**Computed net spin moments per atom: crystals that contain iron**

The net spin moments per atom of 13 crystals that contain iron in this table come from PBEsol calculations in GPAW. Mean atomic masses come from the formulas, not from the calculations.

| crystal | structure | mean atomic mass (u) | net moment per atom (μB) |
|---|---|---|---|
| MnFe3NiPt | Pm | 79.4 | 1.47 |
| Fe6SiSn | R-3m | 60.2 | 1.31 |
| Fe3CoNi5Pt3 | Pmm2 | 92.1 | 1.21 |
| In2Fe3 | R-3m | 79.4 | 1.16 |
| MnGa2Fe | P4/mmm | 62.6 | 1.04 |
| Fe2N | Pbcn | 41.9 | 0.91 |
| GaFe2Si | P-6m2 | 52.4 | 0.74 |
| FeBiSe3 | R3m | 100.3 | 0.56 |
| Cr3Fe2Se8 | R3m | 69.2 | 0.49 |
| Fe3NiB4 | Imm2 | 33.7 | 0.42 |
| Fe3Co3O8 | R-3m | 33.7 | 0.38 |
| FeSeO4 | Cmcm | 33.1 | 0.35 |
| FeAl2O4 | spinel | 24.8 | 0.00 |

Net spin moment per atom ranges from 0.00 μB for FeAl2O4 to 1.47 μB for MnFe3NiPt. Crystals with a higher mean atomic mass mostly have a larger net spin moment per atom as well. The trend fails for FeBiSe3 against Fe6SiSn. Mean atomic mass: 100.3 u and 60.2 u. Net spin moment per atom: 0.56 μB and 1.31 μB. So FeBiSe3 has the higher mean atomic mass, yet its net spin moment per atom is smaller. Averaged over the 3 crystals that contain oxygen, the net spin moment per atom is 0.24 μB. The remaining crystals average 0.93 μB.